For 7 crystals that contain molybdenum, we calculate the density of states near the Fermi level and formation energy with MS-B86bl, running the calculations in VASP, and collect the results in the table below. The mean atomic mass is simple arithmetic on the formula, not an output of the calculations.

```
crystal    structure  DOS within 0.2 eV of the Fermi level (states/eV per atom)  mean atomic mass (u)  formation energy (eV/atom)
Ti2TaMo3      P4/mmm                                                       1.52                 94.09                      -0.063
Fe3Mo     Cu3Au type                                                       0.66                 65.87                       0.136
TaNb2Mo3      P4/mmm                                                       0.59                109.10                      -0.155
W5Mo4          P-3m1                                                       0.50                144.78                      -0.012
TaW2Mo3       P4/mmm                                                       0.48                139.41                      -0.102
HfTaMoC3        Imm2                                                       0.37                 81.90                      -0.482
NbMo2Si6        C222                                                       0.27                 50.37                      -0.456
```

Where the formation energy is higher, the density of states near the Fermi level tends to be higher too. With a formation energy of 0.136 eV/atom, Fe3Mo outranks Ti2TaMo3 at -0.063 eV/atom. Its density of states near the Fermi level, however, comes out lower: 0.66 states/eV per atom for Fe3Mo against 1.52 states/eV per atom for Ti2TaMo3. Between NbMo2Si6, at 0.27 states/eV per atom, and Ti2TaMo3, at 1.52 states/eV per atom, lie the densities of states near the Fermi level of all the other crystals.